For 12 crystals of space group P6_3mc that contain carbon, we calculated the densities of states near the Fermi level using r2SCAN as implemented in GPAW, and the results are collected here. The mean atomic mass is set by the formula, not by the calculations.

| crystal | mean atomic mass (u) | DOS within 0.2 eV of the Fermi level (states/eV per atom) |
|---|---|---|
| VSbC2 | 49.2 | 0.55 |
| TaSiC2 | 58.3 | 0.32 |
| VSiC2 | 25.8 | 0.46 |
| CrRuCN | 44.8 | 0.68 |
| RuWCN | 77.7 | 0.58 |
| WC | 97.9 | 0.39 |
| NbSiC2 | 36.3 | 0.38 |
| MoSiC2 | 37.0 | 0.31 |
| TiC | 29.9 | 0.10 |
| TiRuCN | 43.7 | 0.41 |
| RuMoCN | 55.8 | 0.72 |
| Ge3C | 57.5 | 0.13 |

In this table, the mean atomic mass and the density of states near the Fermi level show no clear relation. The 4 crystals that contain ruthenium have a mean density of states near the Fermi level of 0.60 states/eV per atom, compared with 0.33 states/eV per atom for the rest.